## Crystals that contain lithium, with calculated density of states near the Fermi level and Fermi velocity

Here you will find 12 crystals that contain lithium, each with its density of states near the Fermi level and Fermi velocity. None of these values are measured. They come from r2SCAN calculations run in the unnamed code.

| crystal | structure | DOS within 0.2 eV of the Fermi level (states/eV per atom) | mean Fermi velocity (×10⁵ m/s) |
|---|---|---|---|
| Li3Y | Fm-3m | 1.11 | 3.191 |
| LiTiO2 | R-3m | 0.42 | 3.615 |
| LiGa2Pd | Heusler | 0.21 | 11.216 |
| LiZn | Fd-3m | 0.29 | 10.663 |
| LiTiS2 | P-3m1 | 0.54 | 3.578 |
| LiZnAuSn | F-43m | 0.22 | 11.270 |
| LiGa2Rh | Heusler | 0.35 | 9.012 |
| Li2TiAl | Heusler | 0.55 | 3.536 |
| LiSi | Immm | 0.16 | 6.779 |
| LiAg | I4_1/amd | 0.31 | 9.224 |
| LiTiO2 | P-3m1 | 0.36 | 4.273 |
| LiHf2 | I4/mmm | 0.52 | 4.086 |

The Fermi velocity ranges from 3.191 ×10⁵ m/s for Li3Y to 11.270 ×10⁵ m/s for LiZnAuSn. As a rule, the Fermi velocity is lower where the density of states near the Fermi level is higher. This is a tendency, not a strict law. LiZn and LiSi are an example where the tendency fails: the density of states near the Fermi level of LiZn is higher (0.29 states/eV per atom against 0.16 states/eV per atom), and still its Fermi velocity, 10.663 ×10⁵ m/s, is higher than the 6.779 ×10⁵ m/s found for LiSi. On average, the Fermi velocity is 3.750 ×10⁵ m/s for the 4 crystals that contain titanium, and 8.180 ×10⁵ m/s for the rest.